**Calculated formation energy and net spin moment per atom of crystals that contain ruthenium**

The following table gives calculated values for 7 crystals that contain ruthenium: the formation energy and net spin moment per atom, obtained with PBE+U in VASP 6.6.1. The mean atomic mass in the table is fixed by the formula of each crystal, so no calculation is needed for it.

```
crystal     structure  formation energy (eV/atom)  mean atomic mass (u)  net moment per atom (μB)
Eu2IrRuGe2     Pmc2_1                      -0.450                123.75                     2.379
Eu2MgRu2       P4/mbm                       0.255                106.07                     3.094
EuGa10Ru2        Cmcm                      -0.309                 80.87                     0.000
Gd2AgRuO6      P2_1/c                      -2.478                 61.94                     0.000
CrRuO4             Pc                      -1.785                 36.18                     0.000
Ca3MnRu2O9         P1                      -2.340                 34.75                     0.333
FeRuP6O18         P-1                      -2.406                 24.26                     0.154
```

Crystals with a higher mean atomic mass tend to have a higher formation energy as well, though not without exception. An exception can be seen in Gd2AgRuO6 and Ca3MnRu2O9. With a mean atomic mass of 61.94 u against 34.75 u, Gd2AgRuO6 has the higher mean atomic mass, and still its formation energy is lower: -2.478 eV/atom against -2.340 eV/atom for Ca3MnRu2O9. The formation energy ranges from -2.478 eV/atom for Gd2AgRuO6 to 0.255 eV/atom for Eu2MgRu2. Averaged over the 4 crystals that contain oxygen, the formation energy comes to -2.252 eV/atom, compared with -0.168 eV/atom for the rest. Not all of these crystals are known to exist outside of calculations, and results of this kind do not decide whether they can be made.